Here are 7 point defects in crystals that contain tellurium. The columns show maximum shift of a host atom and density of states near the Fermi level. These are calculated values. The method is PBE, and the program is CP2K.

| crystal | crystal structure | defect | max. shift of a host atom (Å) | DOS within 0.4 eV of the Fermi level (states/eV per atom) |
|---|---|---|---|---|
| LiBTeS | Pmm2 | B-on-Li antisite, cell of 32 atoms | 0.8 | 0.217 |
| CdSnTe2 | Cmmm | Cd-on-Te antisite (site 2 of 4), cell of 24 atoms | 0.1 | 0.281 |
| PtTeSe | P-3m1 | Se-on-Te antisite, cell of 24 atoms | 0.1 | 0.355 |
| PtTe2 | CdI2 type | Te-on-Pt antisite, cell of 27 atoms | 0.3 | 0.388 |
| NbRe3Te4S4 | R3m | S-on-Re antisite, cell of 24 atoms | 0.3 | 0.413 |
| NiSbTe4 | P2/m | H interstitial, cell of 25 atoms | 0.6 | 0.560 |
| ScTe | P6_3/mmc | Te vacancy (site 2 of 2), cell of 31 atoms | 0.3 | 0.780 |

The density of states near the Fermi level and the maximum shift of a host atom show no clear relation in this table.